This table collects calculated values for 13 films with (001) faces. The properties shown are mean nearest-neighbour distance and surface energy, and every value comes from CHGNet 0.3.0 calculations in the chgnet package.

```
crystal      crystal structure    film  mean nearest-neighbour distance (Å)  surface energy (J/m²)
CsCl(001)            rock salt  10.6 Å                                3.503                    0.1
GdP(001)             rock salt  11.3 Å                                2.823                    0.5
TiAl4(001)                Immm   7.0 Å                                2.774                    0.7
TiPt8(001)              I4/mmm   5.9 Å                                2.736                    1.3
NbPS(001)                 Immm  18.0 Å                                2.478                    1.0
FeNi(001)                 Cccm   6.2 Å                                2.469                    1.6
CoS2(001)                 Pa-3  10.8 Å                                2.176                    0.5
VF2(001)                rutile   6.6 Å                                2.049                    0.8
Ca2VN3(001)               C2/c  11.5 Å                                1.995                    0.6
RuO2(001)               rutile  10.8 Å                                1.917                    1.2
NbGaO4(001)               C2/m  12.6 Å                                1.912                    0.4
CaMoO4(001)             I4_1/a   8.5 Å                                1.907                    0.3
Fe2C(001)                 Pnnm   5.6 Å                                1.898                    1.9
```

In this table, the surface energy and the mean nearest-neighbour distance do not seem to be related in any clear way. The crystal with the highest surface energy is Fe2C(001) (1.9 J/m²), and the one with the lowest surface energy is CsCl(001) (0.1 J/m²).